### Computed values: band gap, density and volume per atom of crystals that contain sodium

In this example, VASP 6.6.1 and revTPSS were used to calculate the band gap, density and volume per atom for 14 crystals that contain sodium, and the results are collected in the table below. Only the mean atomic mass is not calculated here. It is simply derived from the formula of each crystal.

| crystal | structure | band gap (eV) | density (g/cm³) | volume per atom (Å³) | mean atomic mass (u) |
|---|---|---|---|---|---|
| Na2TaNbO6 | Fm-3m | 2.0 | 5.5 | 12.479 | 41.58 |
| KNaTaNbO6 | F-43m | 1.9 | 5.6 | 12.701 | 43.19 |
| Na2NbBiO6 | Fm-3m | 0.8 | 5.4 | 13.589 | 44.39 |
| NaH | rock salt | 4.4 | 1.5 | 13.705 | 12.00 |
| NaTiS2 | R-3m | 0.0 | 3.1 | 17.881 | 33.74 |
| NaLiSe | half-Heusler | 2.8 | 2.7 | 22.062 | 36.30 |
| Na3NbS4 | I-43m | 1.9 | 2.7 | 22.614 | 36.26 |
| NaCl | rock salt | 5.4 | 2.1 | 22.635 | 29.22 |
| Na3TaS4 | I-43m | 2.3 | 3.5 | 22.751 | 47.27 |
| NaSn3 | Cu3Au type | 0.0 | 6.1 | 25.692 | 94.78 |
| Na2Ca2SbAs | Pmm2 | 0.0 | 3.2 | 28.179 | 53.80 |
| NaSnBi2 | P4/mmm | 0.0 | 8.2 | 28.375 | 139.91 |
| NaBi3 | Cu3Au type | 0.0 | 9.2 | 29.373 | 162.48 |
| NaI | rock salt | 4.0 | 3.7 | 34.086 | 74.95 |

One trend stands out: when the volume per atom is larger, the mean atomic mass is in most cases higher too. Exceptions do occur, such as NaCl compared with KNaTaNbO6. With 22.635 Å³ against 12.701 Å³, NaCl has the larger volume per atom, but its mean atomic mass (29.22 u) is lower than that of KNaTaNbO6 (43.19 u).

Another counterexample comes from Na3NbS4 and Na2NbBiO6. If you look at the volume per atom, Na3NbS4 has the larger value (22.614 Å³ against 13.589 Å³). Now look at the mean atomic mass. Here Na3NbS4 has 36.26 u and Na2NbBiO6 has 44.39 u, so the mean atomic mass of Na3NbS4 is lower than that of Na2NbBiO6. Look at Na2Ca2SbAs next to NaSnBi2. Both have about the same volume per atom (28.179 Å³ against 28.375 Å³), but the mean atomic mass is 53.80 u for Na2Ca2SbAs and 139.91 u for NaSnBi2. Among these crystals, NaI has the largest volume per atom (34.086 Å³). The smallest value, 12.479 Å³, is found for Na2TaNbO6. If we average separately, the 3 crystals that contain oxygen reach a mean volume per atom of 12.923 Å³, and the rest reach 24.305 Å³.